### Maximum shift of a host atom, gap between filled and empty levels and outward shift of the neighbours computed for point defects in crystals that contain aluminium

I calculated the maximum shift of a host atom, gap between filled and empty levels and outward shift of the neighbours of 6 point defects in crystals that contain aluminium with r2SCAN+D3(BJ)-ATM, using the unnamed plane-wave code, and the values are collected in the table below.

| crystal | crystal structure | defect | max. shift of a host atom (Å) | gap between filled and empty levels (eV) | mean outward shift of neighbours (Å) |
|---|---|---|---|---|---|
| Al2In2AsP3 | Amm2 | In-on-Al antisite (next to 4 P), cell of 32 atoms | 0.152 | 1.709 | 0.1 |
| AlIn3P4 | P-43m | In-on-Al antisite, cell of 32 atoms | 0.150 | 1.665 | 0.1 |
| AlGaInAs3 | Cm | In-on-Al antisite (site 2 of 2), cell of 36 atoms | 0.146 | 1.050 | 0.1 |
| ScAlIn2O6 | P-6m2 | O vacancy (next to 3 Al), cell of 39 atoms | 0.046 | 0.810 | 0.0 |
| Al4CdP4Se | R3m | Al-on-P antisite (site 1 of 4), cell of 40 atoms | 0.227 | 0.000 | 0.2 |
| GaAlN2 | R-3m | Al vacancy, cell of 51 atoms | 0.143 | 0.000 | 0.1 |

There is a loose tendency for crystals with a larger outward shift of the neighbours to have a larger maximum shift of a host atom too. I get the largest maximum shift of a host atom for the Al-on-P antisite in Al4CdP4Se (0.227 Å) and the smallest maximum shift of a host atom for the O vacancy in ScAlIn2O6 (0.046 Å). Among the 3 crystals that contain phosphorus, the mean maximum shift of a host atom is 0.176 Å, compared with 0.112 Å for the remaining ones.